Below are the distance to the site's neighbours and substitution energy of 11 point defects in crystals that contain palladium. All values come from PBEsol calculations run in the unnamed plane-wave code.

| crystal | crystal structure | defect | mean distance to neighbours (Å) | substitution energy (eV) |
|---|---|---|---|---|
| ThPd | Pnma | Au-doped, cell of 32 atoms | 3.0490 | 0.208 |
| In3Pd2 | P-3m1 | Ag-doped, cell of 30 atoms | 2.9073 | 1.128 |
| Y3Pd4 | R-3 | Ni-doped, cell of 28 atoms | 2.8568 | 1.122 |
| Ti2PdPt9 | P4/mmm | Ag-doped, cell of 24 atoms | 2.7917 | 0.975 |
| NbCuPd6 | P4/mmm | Co-doped, cell of 32 atoms | 2.7180 | 0.696 |
| Mg2Pd3Si | R-3m | Bi-doped, cell of 24 atoms | 2.6843 | 1.823 |
| PdPtSiGe | Pm | Ir-doped, cell of 32 atoms | 2.6757 | -0.008 |
| PdPt3Si2Ge2 | Pm | Ga-doped, cell of 32 atoms | 2.6609 | -0.177 |
| Pd3P | Pnma | S-doped, cell of 32 atoms | 2.4271 | 1.318 |
| PdS | P4_2/m | N-doped, cell of 32 atoms | 2.0592 | 3.202 |
| Mg2Pd3O8 | P6_3mc | Cu-doped, cell of 26 atoms | 1.9955 | 0.670 |

The distance to the site's neighbours is largest for Au-doped ThPd (3.0490 Å) and smallest for Cu-doped Mg2Pd3O8 (1.9955 Å). We see no clear link between the substitution energy and the distance to the site's neighbours for these crystals. For the defects, we take the neutral charge state and measure energies against the pure elements as the source and sink of atoms.